### Computed volume per atom and band gap for a set of crystals that contain oxygen

For 9 crystals that contain oxygen, the volume per atom and band gap were calculated with PBEsol. The program used was VASP. The table below shows the results.

| crystal | volume per atom (Å³) | band gap (eV) |
|---|---|---|
| Sc2Si3N4O3 (P-42_1m) | 10.9 | 2.4 |
| Zr2SnPbO8 (Cmm2) | 13.0 | 1.4 |
| K6CuAuO2 (P-6m2) | 30.2 | 0.9 |
| SnO2 (P2_1/c) | 13.9 | 0.5 |
| BaGeCO (R3m) | 19.6 | 0.0 |
| Cu2SeO (C2) | 14.7 | 0.0 |
| BaSrRh2O6 (P4/mmm) | 12.4 | 0.0 |
| MnHO2 (I4/m) | 10.6 | 0.0 |
| Zr3HfSi4O4 (I4mm) | 12.9 | 0.0 |

In this table, the volume per atom and the band gap show no clear relation. K6CuAuO2 has the largest volume per atom, 30.2 Å³. MnHO2 has the smallest, 10.6 Å³.

These calculations say nothing about whether every crystal listed can actually be made. Some are known only from calculations.